For 9 crystals that contain silver, the density and elastic constant C33 were calculated with r2SCAN. The calculations were performed with the unnamed code, and the results are collected in the table.

| crystal | structure | density (g/cm³) | C33 (GPa) |
|---|---|---|---|
| InAgSe2 | P-4m2 | 5.6 | 66 |
| LiInAg6O4 | R-3m | 6.4 | 67 |
| ScAgS2 | P3m1 | 4.3 | 124 |
| TiGa2Ag | I-4m2 | 7.5 | 150 |
| NiCu2Ag | I4/mmm | 9.7 | 186 |
| AlCuAg2 | P3m1 | 8.3 | 195 |
| LiAgB2C2 | P-3m1 | 5.1 | 202 |
| Cu2AgRh | P3m1 | 10.3 | 257 |
| AlCuAgIr | P3m1 | 11.3 | 276 |

The elastic constant C33 is highest for AlCuAgIr (276 GPa) and lowest for InAgSe2 (66 GPa). In general, a higher density is accompanied by a higher elastic constant C33. One deviation from the trend is found when TiGa2Ag is compared with LiAgB2C2: with a higher density (7.5 g/cm³ against 5.1 g/cm³), TiGa2Ag nevertheless has an elastic constant C33 that is lower (150 GPa against 202 GPa). A further exception is found for InAgSe2 and ScAgS2: InAgSe2 has the higher density of the two (5.6 g/cm³ against 4.3 g/cm³), yet its elastic constant C33 (66 GPa) is lower than that of ScAgS2 (124 GPa). Among the crystals in the table, 4 contain copper. Their mean elastic constant C33 is 228 GPa, while that of the others is 122 GPa.